For 17 crystals of space group Cmmm that contain oxygen, the lattice parameter a, minimum direct gap and shear modulus were calculated with PBEsol, using VASP 6.6.1, and are collected in the following table.

| crystal | a (Å) | minimum direct gap (eV) | shear modulus (GPa) |
|---|---|---|---|
| Si3CO8 | 5.879 | 2.06 | 126 |
| ScPO4 | 6.220 | 1.17 | 127 |
| HfSiGe2O8 | 6.223 | 2.26 | 133 |
| SiGe2PbO8 | 6.257 | 0.71 | 108 |
| SnSiO4 | 6.275 | 2.07 | 129 |
| ZrTi2SiO8 | 6.351 | 1.83 | 118 |
| SiGeSn2O8 | 6.362 | 1.40 | 117 |
| TiGeO4 | 6.404 | 1.21 | 122 |
| HfGe2SnO8 | 6.489 | 1.77 | 110 |
| ZrGeO4 | 6.537 | 1.34 | 107 |
| SiTeO4 | 6.660 | 0.83 | 88 |
| YNbO4 | 6.889 | 2.45 | 78 |
| SnTeO4 | 6.957 | 1.74 | 66 |
| TaSbO4 | 7.049 | 0.81 | 63 |
| HgPt3O6 | 7.271 | 0.23 | 70 |
| W2MoO9 | 7.407 | 1.00 | 113 |
| BaSrHf2O6 | 8.188 | 3.71 | 103 |

A tendency can be seen for the shear modulus to be lower where the lattice parameter a is larger. This does not hold for W2MoO9 and SiTeO4. The lattice parameter a of W2MoO9 is larger (7.407 Å against 6.660 Å), but its shear modulus is higher, at 113 GPa against 88 GPa. Likewise, TiGeO4 does not follow the tendency when set beside SiGe2PbO8. At 6.404 Å, its lattice parameter a is larger than the 6.257 Å of SiGe2PbO8, while its shear modulus (122 GPa) is higher than that of SiGe2PbO8 (108 GPa). It cannot be concluded from these calculations that all of the crystals can be made. Some of them have so far existed only on paper.